For 11 films that contain hafnium, the mean nearest-neighbour distance, density of states near the Fermi level and surface energy were calculated with PBE, using GPAW, and are collected in the table.

```
crystal         crystal structure    film  mean nearest-neighbour distance (Å)  DOS within 0.2 eV of the Fermi level (states/eV per atom)  surface energy (J/m²)
BaHfCCl(11-20)                R3m   3.6 Å                                 2.38                                                        0.5                    0.6
HfPtGe2(010)               Pmn2_1  11.7 Å                                 2.63                                                        0.6                    1.2
LiHfGa(11-20)               P-6m2   6.6 Å                                 2.63                                                        1.2                    1.4
HfNbCN(110)                P4/mmm   4.5 Å                                 2.16                                                        0.5                    1.5
HfAl3(100)                 I4/mmm  10.0 Å                                 2.83                                                        0.4                    1.7
Hf2NiRu(110)              Heusler   9.1 Å                                 2.69                                                        0.7                    1.7
Hf2Ga(101)                 I4/mcm   8.3 Å                                 2.78                                                        1.0                    1.8
HfTiSiC(010)               Pmc2_1   4.8 Å                                 2.25                                                        0.9                    1.9
HfPtSi2(010)               Pmc2_1  13.6 Å                                 2.55                                                        0.6                    2.4
HfSi(100)                    Pnma  13.8 Å                                 2.57                                                        0.5                    2.4
HfCo2Si2(100)              I4/mmm   7.5 Å                                 2.34                                                        1.0                    2.6
```

No consistent tendency links the surface energy to the density of states near the Fermi level among the listed crystals. The density of states near the Fermi level ranges from 0.4 states/eV per atom for HfAl3(100) to 1.2 states/eV per atom for LiHfGa(11-20).